**Computed shear modulus, mean nearest-neighbour distance and bulk modulus for crystals of space group C222**

Each row of the table belongs to one of 17 crystals of space group C222 and gives shear modulus, mean nearest-neighbour distance and bulk modulus, calculated with SevenNet-l3i5 in SevenNet.

| crystal | shear modulus (GPa) | mean nearest-neighbour distance (Å) | bulk modulus (GPa) |
|---|---|---|---|
| NiAuSn8 | 8 | 2.7626 | 45.9 |
| NiPdSn8 | 9 | 2.7540 | 53.1 |
| CoCuSn8 | 10 | 2.7111 | 52.5 |
| NbSi4Ge6Sn | 20 | 2.4548 | 66.3 |
| Al3SbAs2 | 26 | 2.5444 | 60.3 |
| Hf3NbO8 | 33 | 2.0665 | 179.7 |
| Ti3WO8 | 34 | 1.9599 | 160.8 |
| ZrHfRu2O8 | 36 | 2.0211 | 202.1 |
| Zr3HfO8 | 39 | 2.0841 | 177.0 |
| YCoNi3B | 61 | 2.2452 | 159.5 |
| Ti3Si4Ge2 | 62 | 2.5495 | 139.1 |
| ZrV3Si8 | 68 | 2.5270 | 160.8 |
| ZrMo3Si8 | 70 | 2.5540 | 155.6 |
| TiTa2Si4Ge2 | 74 | 2.5709 | 145.8 |
| ZrHf2TaSi8 | 74 | 2.6305 | 140.7 |
| Ta3Si2Ge4 | 77 | 2.6196 | 155.9 |
| Ta2NbSi6 | 82 | 2.5844 | 180.5 |

On the whole, the crystals with a higher bulk modulus are those with a smaller mean nearest-neighbour distance, with some exceptions. Ta2NbSi6 runs against this: its bulk modulus is higher than that of NbSi4Ge6Sn (180.5 GPa against 66.3 GPa), yet its mean nearest-neighbour distance, 2.5844 Å, is larger than the 2.4548 Å of NbSi4Ge6Sn. NiAuSn8 shows the largest mean nearest-neighbour distance here (2.7626 Å), Ti3WO8 the smallest (1.9599 Å).